Below you'll find 8 crystals that contain sulfur with their band gap, effective electron mass and mean nearest-neighbour distance. These are calculated values. The method was vdW-DF-C09, run in SIESTA.

```
crystal            band gap (eV)  electron mass (mₑ)  mean nearest-neighbour distance (Å)
Cd5SeS4 (R3m)               0.78                 0.1                                 2.54
Bi4SeS5 (Pm)                0.35                 0.2                                 2.81
Mg2Zn4Te3S3 (Cm)            0.81                 0.2                                 2.44
BiSeS (C2/m)                0.59                 0.2                                 2.60
SbSeS (C2/m)                0.57                 0.2                                 2.51
Li2ZnSnS4 (I-42m)           1.66                 0.3                                 2.38
Sc2Zn2S5 (P-3m1)            1.23                 0.4                                 2.49
BiSCl (Pnma)                1.61                 1.0                                 2.78
```

The band gap ranges from 0.35 eV for Bi4SeS5 to 1.66 eV for Li2ZnSnS4. Crystals with a larger band gap mostly have a larger effective electron mass as well. It is a tendency, not a strict rule.

Cd5SeS4 and Bi4SeS5 go against this. Cd5SeS4 has the larger band gap, 0.78 eV against 0.35 eV. Yet its effective electron mass is smaller, 0.1 mₑ against 0.2 mₑ. Averaged over the 4 crystals that contain selenium, the band gap is 0.57 eV. For the rest it is 1.33 eV.